## Results for crystals of three elements: minimum optical phonon frequency, Debye temperature, formation energy and shear modulus

The table gives minimum optical phonon frequency, Debye temperature, formation energy and shear modulus of 9 crystals of three elements. These are calculated values, obtained with PET-OMat-S in UPET 0.3.1.

```
crystal   structure  min. optical phonon at Γ (cm⁻¹)  elastic Debye temperature (K)  formation energy (eV/atom)  shear modulus (GPa)
Ti2VN3       I4/mmm                           156.26                         819.35                       -1.53                152.1
Ti4SiN3    P6_3/mmc                            72.05                         756.17                       -1.52                127.5
VCr3N4         Pmmm                           -89.07                         679.08                       -0.59                109.7
TaNb3Co8        R3m                            20.89                         473.49                       -0.17                113.0
AlCuPt2      I4/mmm                            87.61                         312.42                       -0.71                 72.3
AgPtW2         Pmm2                            47.59                         240.83                        0.24                 56.6
In4NiCu      P4/mmm                            67.24                         230.72                       -0.08                 28.2
AlNi4Ge3      Im-3m                            11.53                         224.25                       -0.20                 18.7
Mg5Te4S         R3m                            25.25                         197.61                       -0.95                 12.1
```

The Debye temperature ranges from 197.61 K for Mg5Te4S to 819.35 K for Ti2VN3. In most cases, a higher shear modulus goes with a higher Debye temperature.

The trend fails for TaNb3Co8 and VCr3N4. Of the two, TaNb3Co8 has the higher shear modulus, at 113.0 GPa against 109.7 GPa. Yet its Debye temperature of 473.49 K is lower than the 679.08 K of VCr3N4. Mean Debye temperature: 751.53 K for the 3 crystals that contain nitrogen, 279.89 K for the rest.

Some frequencies in the table may be negative. These stand for imaginary modes, and the structure is then not stable in this form.